# Crystals that contain iron: calculated maximum atomic spin moments

Calculated values of the maximum atomic spin moments for 15 crystals that contain iron are summarized below. The calculations used WC as implemented in GPAW 26.7.0. Relaxation of the crystal structures had been carried out earlier, with PBE. The mean atomic mass is given for reference and follows from the formula, not from the calculations.

| crystal | structure | mean atomic mass (u) | max. spin moment of an atom (μB) |
|---|---|---|---|
| LiFeAsO4 | Pnma | 28.8 | 3.5 |
| TiFeBi2O6 | Amm2 | 61.8 | 3.4 |
| AlFeBi2O6 | Amm2 | 59.7 | 3.8 |
| FePtGe2 | P2_1 | 99.0 | 1.6 |
| Zn2CrFe | P4/mmm | 59.7 | 2.9 |
| Fe7Pd | Im-3m | 62.2 | 2.6 |
| Fe7Co | Im-3m | 56.2 | 2.4 |
| Fe14CoPd | Pm-3m | 59.2 | 2.5 |
| Li4MnFe3As4O16 | Pm | 28.8 | 4.4 |
| Fe2TeSe | P-6m2 | 79.6 | 2.1 |
| FeCuP | P-62m | 50.1 | 1.9 |
| Fe3Ni2 | Immm | 57.0 | 2.6 |
| NbFePb2O6 | Pmm2 | 65.9 | 3.8 |
| FeNiAuPt | Pmmm | 126.6 | 3.1 |
| LiMnFeO4 | Imma | 26.0 | 2.6 |

For these crystals, knowing the mean atomic mass says little about the maximum atomic spin moment. A mean maximum atomic spin moment of 3.6 μB is found for the 6 crystals that contain oxygen, compared with 2.4 μB for the rest.